Calculations with vdW-DF-cx in SIESTA 5.4.2 gave the work function and density of states near the Fermi level of the 13 films with (010) faces listed here. These calculations started from structures that had already been relaxed with PBE.

| crystal | crystal structure | film | work function (eV) | DOS within 0.2 eV of the Fermi level (states/eV per atom) |
|---|---|---|---|---|
| CoNiPt(010) | Imm2 | 9.1 Å | 4.832 | 1.34 |
| VMo4(010) | Fmmm | 4.4 Å | 4.285 | 1.09 |
| TaW(010) | Cmmm | 6.9 Å | 4.521 | 0.90 |
| WMoC(010) | P2_12_12 | 10.5 Å | 3.433 | 0.70 |
| Ba3Al2Si2(010) | Immm | 12.8 Å | 1.897 | 0.59 |
| NaY2ScS4(010) | C2/m | 3.9 Å | 2.286 | 0.59 |
| Ru2AsP(010) | Pmc2_1 | 19.4 Å | 3.993 | 0.53 |
| PdPtSi2(010) | Pmc2_1 | 6.1 Å | 4.922 | 0.48 |
| LaNiC2(010) | Amm2 | 9.1 Å | 3.117 | 0.47 |
| PdPtSiGe(010) | Pmc2_1 | 12.3 Å | 4.670 | 0.45 |
| W3MoSi8(010) | Immm | 11.8 Å | 4.476 | 0.44 |
| Sc2Pt3Si2(010) | Pbam | 13.1 Å | 3.483 | 0.39 |
| In3Ag2Au3Pd4(010) | Imm2 | 18.9 Å | 4.327 | 0.37 |

In these results, density of states near the Fermi level and work function did not appear to be related in any clear way. The mean work function was 4.640 eV for the 3 crystals that contain palladium, and 3.632 eV for the rest.